### Calculated mean nearest-neighbour distance, work function and maximum atomic spin moment of films that contain antimony

The table below collects the mean nearest-neighbour distance, work function and maximum atomic spin moment of 6 films that contain antimony, all of which were calculated with LDA in VASP.

| crystal | crystal structure | film | mean nearest-neighbour distance (Å) | work function (eV) | max. spin moment of an atom (μB) |
|---|---|---|---|---|---|
| GdSb(001) | rock salt | 12.2 Å | 3.03 | 4.34 | 6.8 |
| GdY2Sb3(001) | – | 9 Å, Y at the surface | 3.01 | 4.19 | 6.8 |
| GdLu2Sb3(001) | – | 9 Å, Lu at the surface | 2.98 | 4.34 | 6.8 |
| MnSiSb2(11-20) | P3m1 | 4.0 Å | 2.63 | 4.98 | 3.4 |
| CrSb(10-10) | NiAs type | 6.7 Å | 2.63 | 4.90 | 2.6 |
| MnNi2Sb(110) | Heusler | 4.2 Å | 2.44 | 4.73 | 3.5 |

Broadly speaking, the work function falls as the maximum atomic spin moment rises in this set, so that crystals with a larger maximum atomic spin moment mostly show a smaller work function. MnSiSb2(11-20) runs against this tendency: its maximum atomic spin moment of 3.4 μB is larger than that of CrSb(10-10) (2.6 μB), yet its work function, 4.98 eV, is larger than the 4.90 eV found for CrSb(10-10). Taken as a group, the 3 crystals that contain gadolinium show a mean maximum atomic spin moment of 6.8 μB, compared with 3.2 μB for the others.